# Films that contain cobalt: mean nearest-neighbour distance, maximum atomic spin moment and surface energy

The table below lists 7 films that contain cobalt with their mean nearest-neighbour distance, maximum atomic spin moment and surface energy, all calculated with PBEsol in VASP.

| crystal | crystal structure | film | mean nearest-neighbour distance (Å) | max. spin moment of an atom (μB) | surface energy (J/m²) |
|---|---|---|---|---|---|
| FeCoB(010) | Ima2 | 7.5 Å | 2.0198 | 2.59 | 3.55 |
| Fe2Co(100) | Fmmm | 4.2 Å | 2.3635 | 2.92 | 2.97 |
| CoNiPd(110) | I4mm | 5.5 Å | 2.4238 | 1.98 | 2.28 |
| CoRu(11-20) | R-3m | 7.7 Å | 2.4451 | 1.46 | 2.99 |
| Al3Co(11-20) | R-3m | 8.4 Å | 2.4633 | 0.97 | 1.61 |
| CoCuAg2(110) | P4mm | 5.8 Å | 2.5044 | 1.74 | 1.40 |
| Cs2ScCoBr6(10-10) | P-3m1 | 19.7 Å | 2.8125 | 1.86 | 0.10 |

Crystals with a higher surface energy tend to have a smaller mean nearest-neighbour distance, though not in every case. The trend does not hold for CoRu(11-20) and Fe2Co(100). The surface energy is 2.99 J/m² for CoRu(11-20) and 2.97 J/m² for Fe2Co(100), while the mean nearest-neighbour distance is 2.4451 Å for CoRu(11-20), which is larger than the 2.3635 Å of Fe2Co(100). Looking at the surface energy, FeCoB(010) comes out on top with 3.55 J/m², and Cs2ScCoBr6(10-10) comes last with 0.10 J/m².